Listed below are 9 crystals of space group R-3m with their mean nearest-neighbour distance, density and formation energy, as calculated with MACE-MPA-0 in MACE. The column of mean atomic masses was obtained from the formulas, not from the calculations.

| crystal | mean nearest-neighbour distance (Å) | density (g/cm³) | mean atomic mass (u) | formation energy (eV/atom) |
|---|---|---|---|---|
| YAl3N4 | 2.12 | 4.71 | 28.23 | -1.168 |
| CoPdRu2Si8 | 2.39 | 5.49 | 49.35 | -0.303 |
| SiGe | 2.40 | 3.86 | 50.36 | -0.004 |
| FeCo | 2.53 | 8.23 | 57.39 | 0.055 |
| InFe2Co4Sb | 2.55 | 9.14 | 73.00 | 0.049 |
| Ba2N | 2.78 | 4.45 | 96.22 | -0.434 |
| Hf5Al2C3 | 2.41 | 10.32 | 98.24 | -0.806 |
| RuRe | 2.74 | 16.42 | 143.64 | 0.051 |
| La2AlAgAu4 | 2.89 | 10.89 | 150.07 | -0.637 |

The table showed a tendency for crystals of larger mean nearest-neighbour distance to have a higher mean atomic mass. Compared with Hf5Al2C3, InFe2Co4Sb had a larger mean nearest-neighbour distance, 2.55 Å against 2.41 Å, but a lower mean atomic mass, 73.00 u against 98.24 u, contrary to the tendency. With a mean nearest-neighbour distance of 2.39 Å, CoPdRu2Si8 was close to Hf5Al2C3 (2.41 Å), but its mean atomic mass of 49.35 u differed clearly from the 98.24 u of Hf5Al2C3.